A table of crystals that contain cobalt with their volume per atom, density and formation energy

The table below lists the volume per atom, density and formation energy of 10 crystals that contain cobalt, all calculated with PBE in VASP.

\begin{tabular}{lrrr}
\hline
crystal & volume per atom (Å³) & density (g/cm³) & formation energy (eV/atom) \\
\hline
CoAgBi4 (P2\_1/c) & 26.410 & 10.5 & 0.143 \\
CaAl8CdCo2 (Cmmm) & 18.107 & 3.7 & -0.279 \\
CoRuSn2 (P2\_1) & 16.924 & 9.7 & 0.017 \\
Al6Co2Pt (Immm) & 15.898 & 5.5 & -0.493 \\
CoW3Si6Ge2 (C2/m) & 13.741 & 9.3 & -0.122 \\
Al2CoRh (Imm2) & 12.618 & 7.1 & -0.823 \\
CoSbO3 (R3) & 12.080 & 6.3 & -1.011 \\
TiAlCo6 (P4/mmm) & 11.520 & 7.7 & -0.230 \\
Co4GeP (P-6m2) & 10.968 & 8.6 & -0.188 \\
Co10NiCu (P3m1) & 10.948 & 9.0 & 0.020 \\
\hline
\end{tabular}

As a rule of thumb, a higher density goes with a higher formation energy in this table, with some exceptions. One exception: Al2CoRh has a higher density than CaAl8CdCo2 (7.1 g/cm³ against 3.7 g/cm³), while its formation energy is lower (-0.823 eV/atom against -0.279 eV/atom).